Values of Young's modulus and minimum optical phonon frequency for 10 crystals that contain copper. They were calculated in SevenNet with SevenNet-l3i5.

| crystal | structure | Young's modulus (GPa) | min. optical phonon at Γ (cm⁻¹) |
|---|---|---|---|
| Li4CuF5 | I4/mmm | 52.3 | -118.8 |
| Cu5AuSn6 | P-3m1 | 51.1 | 36.4 |
| HfCu2HgS4 | I-42m | 40.3 | 42.5 |
| CuAg2PtSn2 | Immm | 32.3 | 47.4 |
| HfTiGaCuO6 | R3 | 97.7 | 54.6 |
| Cu2SiO3 | Cmc2_1 | 47.2 | 58.1 |
| Al3CuRh | P-3m1 | 108.4 | 61.4 |
| FeCu2MoSb2 | P4mm | 55.4 | 67.1 |
| Cu2SiO4 | I4_1/amd | 106.6 | 85.9 |
| CoNiCu | I4mm | 208.5 | 156.5 |

There is a tendency here. Crystals with a higher minimum optical phonon frequency usually have a higher Young's modulus. An example that breaks the trend is CuAg2PtSn2, whose minimum optical phonon frequency of 47.4 cm⁻¹ is higher than the -118.8 cm⁻¹ of Li4CuF5, but whose Young's modulus of 32.3 GPa is lower than the 52.3 GPa of Li4CuF5. The minimum optical phonon frequency of CoNiCu is 156.5 cm⁻¹, the highest here. The minimum optical phonon frequency of Li4CuF5 is -118.8 cm⁻¹, the lowest here. The phonon frequencies are listed below. A negative entry marks an imaginary frequency, which shows that this form of the structure is not stable.